Outward shift of the neighbours, maximum shift of a host atom, gap between filled and empty levels and defect formation energy calculated for sulfur vacancies

The following table contains calculated values of outward shift of the neighbours, maximum shift of a host atom, gap between filled and empty levels and defect formation energy for 9 sulfur vacancies. The calculations were carried out in the unnamed plane-wave code with rVV10.

```
crystal     crystal structure                                      defect  mean outward shift of neighbours (Å)  max. shift of a host atom (Å)  gap between filled and empty levels (eV)  defect formation energy (eV)
PdSeS                  P2_1/c                 S vacancy, cell of 23 atoms                                 -0.08                          0.372                                      0.00                           2.0
NiPS3                    C2/m   S vacancy (site 2 of 2), cell of 29 atoms                                 -0.19                          0.329                                      0.08                           1.2
SiSnS4                  P-4m2  S vacancy (next to 2 Sn), cell of 23 atoms                                 -0.24                          0.242                                      0.00                           0.9
Mo2SBr2                  Cmcm   S vacancy (4-fold site), cell of 29 atoms                                 -0.05                          0.173                                      1.12                           3.1
Pt3SnSe4S4               P2/m   S vacancy (site 2 of 2), cell of 23 atoms                                  0.04                          0.135                                      0.05                           2.0
Mo2Te2SeS                  Cm   S vacancy (site 2 of 2), cell of 23 atoms                                 -0.04                          0.122                                      0.15                           3.4
W2MoS6                     Cm   S vacancy (site 5 of 6), cell of 35 atoms                                 -0.02                          0.092                                      0.48                           3.1
Mo2TeS3                  P3m1   S vacancy (site 2 of 3), cell of 23 atoms                                 -0.01                          0.084                                      0.00                           3.3
MoSeS                    Pnma                 S vacancy, cell of 23 atoms                                 -0.03                          0.051                                      0.23                           3.3
```

The highest defect formation energy in the table is found for the S vacancy in Mo2Te2SeS (3.4 eV), and the lowest defect formation energy for the S vacancy in SiSnS4 (0.9 eV). A larger maximum shift of a host atom mostly goes with a lower defect formation energy in this table, but not in every case. Not all crystals follow the trend, as the S vacancy in PdSeS and the S vacancy in SiSnS4 show. The maximum shift of a host atom is larger for the S vacancy in PdSeS (0.372 Å versus 0.242 Å), but the defect formation energy of the S vacancy in PdSeS, 2.0 eV, is higher than that of the S vacancy in SiSnS4, 0.9 eV. For the 5 crystals that contain molybdenum, the defect formation energy averages 3.2 eV. The remaining crystals average 1.5 eV.